For 12 crystals that contain oxygen, the band gaps were calculated with LDA using Quantum ESPRESSO. The results are collected in the following table. Structural relaxation was carried out separately, with r2SCAN, before the present calculations. Unlike the other columns, the mean atomic mass is not obtained from the calculations but from the composition.

| crystal | structure | band gap (eV) | mean atomic mass (u) |
|---|---|---|---|
| Sr2SiO4 | I4/mmm | 4.0 | 38.2 |
| LiAsO3 | R-3 | 3.8 | 26.0 |
| TaNbAl2O8 | Cm | 3.6 | 38.0 |
| NaMoO3F | P2_1/m | 3.2 | 31.0 |
| LaVO4 | I4_1/amd | 3.0 | 42.3 |
| CaSn2PbO6 | Pmm2 | 1.3 | 58.1 |
| SnO2 | Pbca | 1.2 | 50.2 |
| PbO2 | rutile | 0.0 | 79.7 |
| Ba2CoWO6 | Fm-3m | 0.0 | 61.3 |
| Hf3NbO8 | P2/m | 0.0 | 63.0 |
| Sr2TiRuO6 | P4/mmm | 0.0 | 42.0 |
| Co2CuPdO4 | P2/m | 0.0 | 44.0 |

- The mean atomic mass and the band gap tend to move in opposite directions: where the mean atomic mass is higher, the band gap is mostly smaller.
- Comparing CaSn2PbO6 with Sr2TiRuO6 gives a counterexample. The mean atomic mass is higher for CaSn2PbO6 (58.1 u against 42.0 u), while the band gap is larger (1.3 eV against 0.0 eV).
- The comparison of Sr2SiO4 with NaMoO3F gives one more exception. Sr2SiO4 has the higher mean atomic mass (38.2 u, against 31.0 u for NaMoO3F), while its band gap of 4.0 eV is nonetheless larger than the 3.2 eV found for NaMoO3F.

The band gaps from LDA should be read with the usual reservation that they are typically smaller than those measured.